**Computed minimum direct gap, mean nearest-neighbour distance and electron affinity for a set of films with (110) faces that contain phosphorus**

Using Quantum ESPRESSO 7.5 at the PBEsol level, the minimum direct gap, mean nearest-neighbour distance and electron affinity were computed for 9 films with (110) faces that contain phosphorus, and the table below reports them.

```
crystal       crystal structure                    film  minimum direct gap (eV)  mean nearest-neighbour distance (Å)  electron affinity (eV)
SrCaPCl(110)             P4/mmm                  15.2 Å                      0.5                               2.8473                     2.8
BaLi4P2(110)           I4_1/amd                   8.2 Å                      0.2                               2.4388                     3.2
Al2AsP(110)              Pmn2_1                   3.4 Å                      2.6                               2.3245                     3.2
ScPO4(110)             I4_1/amd                   7.0 Å                      4.2                               1.6455                     3.6
In2SbP(110)                   –  8 Å, Sb at the surface                      0.7                               2.5702                     3.8
GaP(110)            zinc blende                   3.8 Å                      2.0                               2.2834                     3.8
InP(110)            zinc blende                   8.3 Å                      1.3                               2.5211                     4.0
AlP(110)            zinc blende                   9.7 Å                      1.2                               2.3417                     4.8
BP(110)             zinc blende                   9.6 Å                      1.4                               1.9236                     5.2
```

In general, a larger mean nearest-neighbour distance goes along with a smaller minimum direct gap in these crystals, with some exceptions. The tendency does not hold for Al2AsP(110) and BP(110). Here the crystal with the larger mean nearest-neighbour distance is Al2AsP(110) (2.3245 Å against 1.9236 Å), but the minimum direct gap of Al2AsP(110) (2.6 eV) is larger than that of BP(110) (1.4 eV). Another case that does not follow the tendency involves In2SbP(110) and BaLi4P2(110). The mean nearest-neighbour distance of In2SbP(110) is larger (2.5702 Å against 2.4388 Å), but its minimum direct gap of 0.7 eV is larger than that of BaLi4P2(110), which is 0.2 eV. Among all entries, SrCaPCl(110) shows the largest mean nearest-neighbour distance and ScPO4(110) the smallest mean nearest-neighbour distance, with values of 2.8473 Å and 1.6455 Å respectively.